**Change in volume per atom and distance to the site's neighbours for a set of point defects in crystals that contain nitrogen**

For 17 point defects in crystals that contain nitrogen, the change in volume per atom and distance to the site's neighbours were calculated with LDA, using Quantum ESPRESSO 7.5, and are collected in the table below.

```
crystal     crystal structure                      defect  change in volume (%)  mean distance to neighbours (Å)
Ga6AsP2N3                P31m                    16.7% Zn                −1.870                            2.127
Ta2CN                    Pmma   H-doped, cell of 32 atoms                 0.183                            2.297
HfWN                     P31m                     16.7% C                 0.518                            2.154
Al5GaN6                  P31m                    6.67% Zn                 0.702                            1.976
Sc2InN3                 P-3m1                     16.7% O                 0.912                            2.354
ScAlN2                    R3m   C-doped, cell of 28 atoms                 0.986                            2.067
GaIn5As3N3               P31m  Sb-doped, cell of 36 atoms                 1.127                            2.679
GaInN2                   P3m1  Pb-doped, cell of 36 atoms                 1.237                            2.180
TaNb3N4                  Pmm2                    8.33% Sb                 1.424                            2.359
AlGaIn4N6                P3m1                      25% Sn                 1.572                            2.145
Al2GaN3                  P3m1                    8.33% Sc                 1.693                            2.042
ZrHf3N4                 Pm-3m                       25% C                 1.931                            2.255
Nb3Ga3N8                  P-6  In-doped, cell of 28 atoms                 2.082                            2.090
Y2Sc3AlN6                P3m1                      25% Ba                 3.443                            2.714
NaCNO                     R3m  Hg-doped, cell of 32 atoms                 3.754                            2.618
AlInSbN                   R3m                    14.3% Se                 5.399                            2.399
B2PN                    P-4m2                      25% Si                12.211                            2.038
```

In this table, the distance to the site's neighbours and the change in volume per atom show no clear relation to each other. C-doped ScAlN2 and B2PN with 25% Si almost share a distance to the site's neighbours (2.067 Å, 2.038 Å), while their change in volume per atom values, 0.986 % and 12.211 %, lie clearly apart. Of the crystals in the table, B2PN with 25% Si has the largest change in volume per atom (12.211 %) and Ga6AsP2N3 with 16.7% Zn has the smallest change in volume per atom (−1.870 %).